**Crystals with the cubic Laves structure: Young's modulus, elastic constant C12 and linear thermal expansion coefficient at 300 K**

This section reports the Young's modulus, elastic constant C12 and linear thermal expansion coefficient at 300 K of 13 crystals with the cubic Laves structure. The values were computed at the PET-OMAD-S level using UPET.

| crystal | Young's modulus (GPa) | C12 (GPa) | linear thermal expansion at 300 K (×10⁻⁶/K) |
|---|---|---|---|
| NaAg2 | 61.90 | 43.9 | 18.8 |
| YRh2 | 179.94 | 127.5 | 9.3 |
| SrPd2 | 93.37 | 73.0 | 12.0 |
| NaZn2 | 56.67 | 26.7 | 37.2 |
| MgCu2 | 114.73 | 72.5 | 16.7 |
| ScAl2 | 144.66 | 36.3 | 10.0 |
| LaIr2 | 149.81 | 146.9 | 9.0 |
| CaPd2 | 106.51 | 85.5 | 12.9 |
| ZrMo2 | 109.70 | 153.2 | 4.6 |
| LaAl2 | 80.93 | 31.2 | 12.3 |
| Cu2Pt | 171.40 | 171.3 | 13.9 |
| BaPd2 | 77.93 | 67.1 | 14.4 |
| NaPt2 | 188.87 | 99.3 | 9.3 |

Crystals with a higher Young's modulus tend to have a higher elastic constant C12 as well. The tendency does not hold for ScAl2 and SrPd2: ScAl2 has the higher Young's modulus, 144.66 GPa against 93.37 GPa, but a lower elastic constant C12, 36.3 GPa against 73.0 GPa. Down the group, the elastic constant C12 falls at each step: CaPd2 85.5 GPa, SrPd2 73.0 GPa, BaPd2 67.1 GPa. The elastic constant C12 ranges from 26.7 GPa for NaZn2 to 171.3 GPa for Cu2Pt.